This page collects calculated formation energy and volume per atom for 12 crystals that contain tellurium. The calculations used PET-OMAD-S in UPET 0.3.1. The column for mean atomic mass comes from the formula alone.

```
crystal,structure,formation energy (eV/atom),volume per atom (Å³),mean atomic mass (u)
InTe,I4/mcm,-0.2564,30.567,121.2
ZnTeH4N2,P2_1,-0.2712,12.760,28.1
Sn3Pb3Te5S,Pmmm,-0.3310,31.108,137.3
Zn3Pb3TeS5,P3m1,-0.4367,27.241,92.1
Pb3TeSe2,P2/m,-0.4616,30.146,151.2
Pb3TeSe2,C2/c,-0.4673,30.079,151.2
Pb4TeS3,Cc,-0.4845,27.533,131.6
ZnCd3TeSe2S,Amm2,-0.4959,27.148,90.0
KLiCu2Te2,P-3m1,-0.5383,22.509,71.4
MgCd3Te2S2,R3m,-0.5973,28.812,85.1
Zn3Cd2TeS4,R3m,-0.6116,22.860,67.7
Zn7CdTe2S6,P3m1,-0.6403,21.973,63.6
```

The largest volume per atom in the table belongs to Sn3Pb3Te5S, at 31.108 Å³. The smallest belongs to ZnTeH4N2, at 12.760 Å³. Crystals with a higher mean atomic mass mostly have a larger volume per atom as well. Zn3Pb3TeS5 breaks the pattern when set beside MgCd3Te2S2. Its mean atomic mass is higher (92.1 u against 85.1 u). Its volume per atom, however, is smaller (27.241 Å³ against 28.812 Å³). 5 crystals in the table contain zinc. Their mean volume per atom is 22.396 Å³, compared with 28.679 Å³ for the remaining ones.